The table below lists the Poisson's ratio and longitudinal speed of sound of 10 elemental crystals, all calculated with AM05 in SIESTA 5.4.2.

| crystal | Poisson's ratio | longitudinal speed of sound (km/s) |
|---|---|---|
| Al (fcc) | 0.31 | 7.316 |
| Te (P3_221) | 0.23 | 3.019 |
| Cr (bcc) | 0.30 | 7.938 |
| Si (Cmcm) | 0.26 | 8.226 |
| Fe (bcc) | 0.29 | 6.270 |
| Si (I4_1/amd) | 0.30 | 7.724 |
| Ti (hcp) | 0.34 | 6.101 |
| Ge (diamond) | 0.22 | 5.181 |
| Mo (bcc) | 0.30 | 6.623 |
| Ta (bcc) | 0.34 | 4.277 |

There is no obvious connection between the Poisson's ratio and the longitudinal speed of sound across these crystals.